# Calculated Young's modulus, lattice parameter a and elastic constant C33 of crystals of space group P-6m2 that contain oxygen

The table below lists the Young's modulus, lattice parameter a and elastic constant C33 of 6 crystals of space group P-6m2 that contain oxygen. I calculated all values with SevenNet-l3i5 in SevenNet.

| crystal | Young's modulus (GPa) | a (Å) | C33 (GPa) |
|---|---|---|---|
| Ti2Se2O | 102.4 | 3.4460 | 201 |
| Na2VZnO4 | 37.9 | 3.5320 | 62 |
| HfZnIn2O6 | 89.3 | 3.5380 | 175 |
| Na2TaZnO4 | 41.8 | 3.5436 | 53 |
| Na2NbZnO4 | 42.8 | 3.5739 | 50 |
| In2CdSnO6 | 75.3 | 3.6141 | 113 |

Crystals with a higher elastic constant C33 mostly have a higher Young's modulus as well. There are exceptions, such as Na2VZnO4 and Na2NbZnO4: Na2VZnO4 has the higher elastic constant C33 (62 GPa against 50 GPa), yet its Young's modulus is lower (37.9 GPa against 42.8 GPa).

Moving one element down its group gives Na2VZnO4 62 GPa, Na2NbZnO4 50 GPa, Na2TaZnO4 53 GPa. The elastic constant C33 follows no steady trend here. Among the 3 crystals that contain sodium, the elastic constant C33 averages 55 GPa. The remaining crystals average 163 GPa. The highest elastic constant C33 in the table belongs to Ti2Se2O (201 GPa), the lowest to Na2NbZnO4 (50 GPa).